# Calculated Fermi velocity and density of states near the Fermi level of crystals that contain carbon

The Fermi velocity and density of states near the Fermi level of 11 crystals that contain carbon were computed with PBE in CP2K. The table collects the results. Structural relaxation had been done with PBEsol before these calculations. Mean atomic masses are taken from the formulas, not from the calculations.

```
crystal          mean Fermi velocity (×10⁵ m/s)  DOS within 0.2 eV of the Fermi level (states/eV per atom)  mean atomic mass (u)
CaCO (I4mm)                                 4.6                                                        0.5                    23
NbSiCN (R3m)                                4.8                                                        0.2                    37
TiNbC2 (P4/mmm)                             6.3                                                        0.3                    41
NbCrSiC (R3m)                               3.0                                                        0.7                    46
Zr2CN (R-3m)                                8.3                                                        0.2                    52
BaGeCO (R3m)                                1.5                                                        1.3                    59
TiWC2 (P-6m2)                               6.2                                                        0.4                    64
TaVCN (Pmm2)                                2.7                                                        0.7                    64
ZrTaC2 (R-3m)                               7.5                                                        0.3                    74
RuWCN (Pmm2)                                3.1                                                        0.7                    78
TaWC (P3m1)                                 6.8                                                        0.3                   126
```

At 8.3 ×10⁵ m/s, the Fermi velocity of Zr2CN is the highest in the set. The Fermi velocity of BaGeCO is the lowest, at 1.5 ×10⁵ m/s. In general, a higher density of states near the Fermi level goes with a lower Fermi velocity, with some exceptions. An exception is ZrTaC2. Its density of states near the Fermi level is higher than that of NbSiCN (0.3 states/eV per atom against 0.2 states/eV per atom), but its Fermi velocity is higher: 7.5 ×10⁵ m/s against 4.8 ×10⁵ m/s.